Crystals of space group Imm2 that contain nitrogen: formation energy, volume per atom and density

Calculated formation energy, volume per atom and density for 14 crystals of space group Imm2 that contain nitrogen follow. Method: PBEsol, program: VASP 6.6.1.

| crystal | formation energy (eV/atom) | volume per atom (Å³) | density (g/cm³) |
|---|---|---|---|
| Zr3HfNbC3N2 | -1.311 | 11.94 | 8.5 |
| TiW3N2 | -0.624 | 11.80 | 14.7 |
| KNO2 | -1.024 | 18.42 | 1.9 |
| LaSc3InN5 | -1.401 | 12.93 | 5.9 |
| Al2InAs2N | -0.291 | 19.60 | 4.7 |
| TaNb5N6 | -1.376 | 10.65 | 9.5 |
| Al6InAs2N5 | -0.801 | 13.82 | 4.3 |
| In7As3P3N | -0.100 | 24.82 | 5.4 |
| Al2InSbN2 | -0.624 | 16.52 | 5.3 |
| TiMo3N2 | -0.752 | 11.68 | 8.6 |
| Ti2MoCN2 | -1.205 | 9.65 | 6.6 |
| TiCr3N2 | -0.712 | 9.98 | 6.4 |
| Ga5P4N | -0.349 | 18.06 | 4.5 |
| Al5Ga2InAs2N6 | -0.643 | 13.79 | 4.7 |

In most pairs of crystals, the one with the higher density has the smaller volume per atom. In7As3P3N and Al6InAs2N5 go against this tendency. In7As3P3N has the higher density (5.4 g/cm³ against 4.3 g/cm³), yet its volume per atom is larger: 24.82 Å³ against 13.82 Å³. The mean atomic mass of In7As3P3N is 81 u, compared with 35 u for Al6InAs2N5. This is why In7As3P3N ends up denser although each of its atoms takes more room. Density is mean atomic mass over volume per atom. Mean volume per atom: 10.78 Å³ for the 4 crystals that contain titanium, 16.05 Å³ for the rest. Of all entries, In7As3P3N shows the largest volume per atom (24.82 Å³) and Ti2MoCN2 the smallest (9.65 Å³). In the series TiCr3N2 9.98 Å³, TiMo3N2 11.68 Å³, TiW3N2 11.80 Å³, each step down the group gives a higher value of volume per atom.